# Point defects in crystals that contain tantalum: substitution energy and density of states near the Fermi level

Calculations with PBEsol, run in GPAW, provide the substitution energy and density of states near the Fermi level of the 9 point defects in crystals that contain tantalum in the table below.

```
crystal   crystal structure                                                                defect  substitution energy (eV)  DOS within 0.4 eV of the Fermi level (states/eV per atom)
TaGe2                P6_222                                            Bi-doped, cell of 27 atoms                     2.095                                                       0.33
Ta2Nb2C3                R3m                                            Hf-doped, cell of 28 atoms                    -0.329                                                       0.37
TaW                    P2/m                                            Nb-doped, cell of 32 atoms                     0.024                                                       0.73
TiTa2C3              I4/mmm                                            Mn-doped, cell of 30 atoms                     3.198                                                       0.33
TaSi2                P6_422                                            Sb-doped, cell of 27 atoms                     1.763                                                       0.31
MgTaZnRe              F-43m                                            Mo-doped, cell of 32 atoms                     0.605                                                       0.58
TaNbC2                 Pmm2                                             P-doped, cell of 32 atoms                    -0.454                                                       0.70
TaNb2N3               P-6m2  Bi-doped, +1.5% biaxial strain in the (0001) plane, cell of 24 atoms                     6.678                                                       0.20
ZrTaC2                 R-3m                                             P-doped, cell of 28 atoms                     1.047                                                       0.29
```

The density of states near the Fermi level and the substitution energy tend to move in opposite directions: a higher density of states near the Fermi level usually comes with a lower substitution energy. Mn-doped TiTa2C3 runs against this tendency: its density of states near the Fermi level is higher than that of P-doped ZrTaC2 (0.33 states/eV per atom against 0.29 states/eV per atom), yet its substitution energy is higher (3.198 eV against 1.047 eV). The substitution energy ranges from -0.454 eV for P-doped TaNbC2 to 6.678 eV for Bi-doped TaNb2N3.

The calculations treat the defects as neutral and take the pure elements as the source and sink of exchanged atoms.